# Calculated ionisation energy, electron affinity and band gap of films with (110) faces

We ran r2SCAN+D3(BJ)-ATM calculations in the unnamed plane-wave code for 10 films with (110) faces. The table shows the resulting ionisation energy, electron affinity and band gap.

```
crystal,crystal structure,film,ionisation energy (eV),electron affinity (eV),band gap (eV)
ScInN2(110),P4/mmm,9.2 Å,3.86,3.457,0.400
ZrO2(110),P2_1/c,10.9 Å,6.08,1.854,4.227
Cs2PtBr6(110),Fm-3m,11.3 Å,6.58,5.052,1.531
AlCuSe2(110),I-42d,4.0 Å,6.03,3.091,2.942
CdGeAs2(110),I-42d,4.2 Å,5.55,4.372,1.180
C(110),diamond,"8.8 Å, H-capped",3.12,0.615,2.504
KF(110),rock salt,9.4 Å,5.94,0.454,5.482
InAgSe2(110),I-42d,10.7 Å,5.89,4.543,1.346
Mg3Zn2O5(110),I4/mmm,6.4 Å,5.09,2.315,2.776
SnO2(110),Pbcn,3.7 Å,8.01,5.727,2.282
```

A larger electron affinity tends to go with a smaller band gap. Compare SnO2(110) and ScInN2(110). SnO2(110) has a larger electron affinity (5.727 eV, against 3.457 eV for ScInN2(110)), but a larger band gap (2.282 eV, against 0.400 eV). Cs2PtBr6(110) and CdGeAs2(110) are also an exception. Cs2PtBr6(110) has the larger electron affinity (5.052 eV against 4.372 eV), but its band gap is larger: 1.531 eV against 1.180 eV. Across the table, the band gap ranges from 0.400 eV for ScInN2(110) to 5.482 eV for KF(110).